For 14 crystals that contain gallium, the table gives the minimum direct gaps as calculated with HSE06 in VASP. All crystal structures were relaxed beforehand with PBEsol. Mean atomic masses are obtained from the formulas alone and are not results of the calculations.

```
crystal       structure  minimum direct gap (eV)  mean atomic mass (u)
GaAgTe2           I-42d                     1.14                 108.2
Al3Ga5Sb6As2         Pm                     0.63                  81.9
Ga4InSbP4           R3m                     0.40                  63.9
AlGa2InAs2P2         Pm                     1.76                  61.6
Al4GaAs5            I-4                     2.52                  55.2
YGaInN3            P3m1                     2.55                  52.6
La2Sc4GaInN8       Cmmm                     1.01                  47.1
Ga2PN             P-4m2                     0.33                  46.1
Y2GaInO6             R3                     4.67                  45.8
YScGaN3            Imm2                     2.79                  40.9
YAlGaN3            P3m1                     2.91                  37.9
GaCuSi2O6          C2/c                     3.89                  28.5
LiGaO2         P4_12_12                     5.08                  27.2
GaHO2            Pmn2_1                     5.28                  25.7
```

In general, the minimum direct gap is smaller for crystals whose mean atomic mass is higher. One exception is GaAgTe2, whose mean atomic mass (108.2 u) is higher than that of Ga2PN (46.1 u) while its minimum direct gap (1.14 eV) is larger than that of Ga2PN (0.33 eV).